Results for crystals that contain calcium: longitudinal speed of sound, band gap, volume per atom and Young's modulus

The table below lists the longitudinal speed of sound, band gap, volume per atom and Young's modulus of 16 crystals that contain calcium. All values were calculated with PBE in the unnamed plane-wave code. It is well established that PBE usually underestimates band gaps relative to measurement.

| crystal | structure | longitudinal speed of sound (km/s) | band gap (eV) | volume per atom (Å³) | Young's modulus (GPa) |
|---|---|---|---|---|---|
| CaAl2Ga2O7 | P-1 | 6.733 | 3.2 | 13.4 | 108.5 |
| Ca2SnO4 | Pbam | 6.563 | 2.8 | 13.4 | 158.9 |
| Ca2TiSnO6 | Pmm2 | 5.403 | 2.6 | 13.1 | 69.4 |
| Ca4SnPbO8 | P2/m | 5.934 | 2.0 | 13.8 | 145.0 |
| BaCaNCl | R3m | 4.375 | 1.8 | 23.4 | 59.1 |
| Ca2PbO4 | Pbam | 5.431 | 1.5 | 14.3 | 132.9 |
| Sr3CaHg2Sn2 | P-4m2 | 3.234 | 0.2 | 32.0 | 57.4 |
| Cs5Ca2As3 | I4/mmm | 2.782 | 0.2 | 40.2 | 25.6 |
| Ca3Al2GaSb | Imm2 | 4.892 | 0.0 | 27.0 | 66.3 |
| SrCa2 | C2/c | 3.475 | 0.0 | 46.2 | 18.1 |
| Sr2Ca | C2/c | 2.999 | 0.0 | 50.3 | 15.9 |
| CaNi5 | P6/mmm | 5.652 | 0.0 | 13.8 | 167.3 |
| CaMgNb2P4 | P4/mmm | 6.652 | 0.0 | 18.0 | 153.8 |
| CaZrSi2 | Amm2 | 6.606 | 0.0 | 20.1 | 149.2 |
| CaLaAl2O6 | Fm-3m | 7.754 | 0.0 | 10.8 | 242.6 |
| CaLa2CdAg4 | P4/mmm | 3.127 | 0.0 | 25.3 | 36.5 |

In general, the longitudinal speed of sound tends to be higher where the Young's modulus is higher. One deviation concerns CaNi5 and CaAl2Ga2O7. The Young's modulus is higher for CaNi5, at 167.3 GPa against 108.5 GPa, but the longitudinal speed of sound of CaNi5, 5.652 km/s, is lower than that of CaAl2Ga2O7, 6.733 km/s. The 3 crystals that contain strontium have a mean longitudinal speed of sound of 3.236 km/s, while the remaining crystals have a mean of 5.531 km/s.